Data: maximum atomic spin moment and gap between filled and empty levels of point defects in crystals that contain zirconium

The table lists maximum atomic spin moment and gap between filled and empty levels for 7 point defects in crystals that contain zirconium, calculated with LDA in GPAW. The crystal structures were relaxed beforehand with r2SCAN.

```
crystal    crystal structure                            defect  max. spin moment of an atom (μB)  gap between filled and empty levels (eV)
ZrO2                  Pca2_1                            25% Cd                               0.3                                       0.0
Zr3Ge3N8                  C2        Ga-doped, cell of 28 atoms                               0.1                                       0.0
BaZrO3                I4/mcm                           16.7% N                               0.3                                       0.0
MgZrTiO5                Amm2                             10% N                               0.3                                       0.1
Zr2HfTiO8               Cmmm         P-doped, cell of 24 atoms                               0.3                                       0.2
ZrHfGe2O8                I-4  F interstitial, cell of 25 atoms                               0.2                                       0.3
Zr3HfO8                 Pmm2                           6.25% N                               0.3                                       0.9
```

The 3 crystals that contain hafnium have a mean gap between filled and empty levels of 0.5 eV, the others one of 0.0 eV. The data show no clear dependence of gap between filled and empty levels on maximum atomic spin moment.